# Computed mean nearest-neighbour distance and lattice parameter b for a set of crystals of space group Pmmm that contain selenium

Calculations with PET-OMat-S in UPET gave the mean nearest-neighbour distance and lattice parameter b of the 9 crystals of space group Pmmm that contain selenium shown below. Calculations of this kind do not show whether all of these crystals can be made. Some exist only on paper.

| crystal | mean nearest-neighbour distance (Å) | b (Å) |
|---|---|---|
| Zn2Sn2TeSe3 | 2.8448 | 5.70 |
| Mg3HgTe2Se2 | 2.8559 | 5.74 |
| Cd2Sn2TeSe3 | 2.9516 | 5.94 |
| Sc2ZrAs2Se2 | 2.7049 | 5.44 |
| Pb2SeS | 3.0229 | 8.65 |
| Cd2Pb2Te3Se | 3.0839 | 6.37 |
| Hg2Sn2TeSe3 | 2.9450 | 5.91 |
| Mg3CdTe2Se2 | 2.8792 | 5.78 |
| CdPb3Te3Se | 3.1231 | 6.41 |

CdPb3Te3Se shows the largest mean nearest-neighbour distance of the set, 3.1231 Å, and Sc2ZrAs2Se2 the smallest, 2.7049 Å. The lattice parameter b and the mean nearest-neighbour distance broadly increase together across the table.

The trend does not hold for Pb2SeS against Cd2Pb2Te3Se. Although Pb2SeS has a larger lattice parameter b, 8.65 Å compared with 6.37 Å, its mean nearest-neighbour distance of 3.0229 Å is smaller than the 3.0839 Å of Cd2Pb2Te3Se. Replacing one element by the next member of its group does not shift the mean nearest-neighbour distance consistently: Zn2Sn2TeSe3 2.8448 Å, Cd2Sn2TeSe3 2.9516 Å, Hg2Sn2TeSe3 2.9450 Å.